**Density of states near the Fermi level and phonon-limited resistivity at 300 K across crystals of four elements, as calculated**

For 12 crystals of four elements, the density of states near the Fermi level and phonon-limited resistivity at 300 K were calculated with r2SCAN in the unnamed code, and the table gathers the results. No calculation is behind the mean atomic mass. The formula of each crystal determines it.

| crystal | structure | DOS within 0.2 eV of the Fermi level (states/eV per atom) | mean atomic mass (u) | resistivity from phonons at 300 K (μΩ cm) |
|---|---|---|---|---|
| TiTaNbC3 | Imm2 | 0.303 | 60 | 18.8 |
| Ta2V2CN | P3m1 | 0.432 | 82 | 24.1 |
| ZrTaAlC | P6_3mc | 0.319 | 78 | 18.4 |
| Al3NiCuPt | P4mm | 0.284 | 66 | 12.1 |
| Nb4VC2N3 | P-6m2 | 0.480 | 49 | 51.1 |
| TaNb2WC2 | P3m1 | 0.336 | 96 | 20.0 |
| HfMoCO | P3m1 | 0.353 | 76 | 76.5 |
| TaMo2CN2 | P-6m2 | 0.298 | 69 | 16.4 |
| TaW2CN2 | Cm | 0.304 | 98 | 22.8 |
| KSrNb2O6 | P4/mmm | 0.180 | 41 | 14.0 |
| TaNbCN | P-6m2 | 0.490 | 75 | 33.6 |
| Zr3Al3Cu2Pt | P-62m | 0.452 | 75 | 47.6 |

Al3NiCuPt has the lowest phonon-limited resistivity at 300 K in the set, 12.1 μΩ cm, while that of HfMoCO is the highest, at 76.5 μΩ cm. A higher density of states near the Fermi level generally goes with a higher phonon-limited resistivity at 300 K here, although individual crystals may not follow it. TaNbCN and HfMoCO do not fit the pattern. The density of states near the Fermi level of TaNbCN, 0.490 states/eV per atom, is higher than that of HfMoCO, 0.353 states/eV per atom, but its phonon-limited resistivity at 300 K is lower: 33.6 μΩ cm versus 76.5 μΩ cm. Among the 7 crystals that contain tantalum, the mean phonon-limited resistivity at 300 K is 22.0 μΩ cm, compared with 40.3 μΩ cm among the others.